Computed density and lattice parameter a for crystals of space group I-42m that contain tellurium

We calculated the density and lattice parameter a of 6 crystals of space group I-42m that contain tellurium using LDA as implemented in GPAW 26.7.0, and the results are collected in the following table.

```json
[
  {"crystal": "Au2HgSiTe4", "density (g/cm³)": 8.0, "a (Å)": 6.24},
  {"crystal": "Ag2HgSiTe4", "density (g/cm³)": 6.7, "a (Å)": 6.20},
  {"crystal": "ScIn3Te4", "density (g/cm³)": 6.4, "a (Å)": 8.22},
  {"crystal": "ZnCu2GeTe4", "density (g/cm³)": 6.3, "a (Å)": 5.91},
  {"crystal": "ZnCu2SiTe4", "density (g/cm³)": 6.1, "a (Å)": 5.87},
  {"crystal": "Mg2AlCuTe4", "density (g/cm³)": 4.7, "a (Å)": 6.10}
]
```

- Of all entries, Au2HgSiTe4 shows the highest density, 8.0 g/cm³, and Mg2AlCuTe4 the lowest, 4.7 g/cm³.
- Across the table, the density generally follows the lattice parameter a: where the lattice parameter a is larger, the density is usually higher too.
- Not all pairs follow the trend. For ScIn3Te4, the lattice parameter a is larger than for Au2HgSiTe4 (8.22 Å against 6.24 Å), while the density of ScIn3Te4 (6.4 g/cm³) is lower than that of Au2HgSiTe4 (8.0 g/cm³).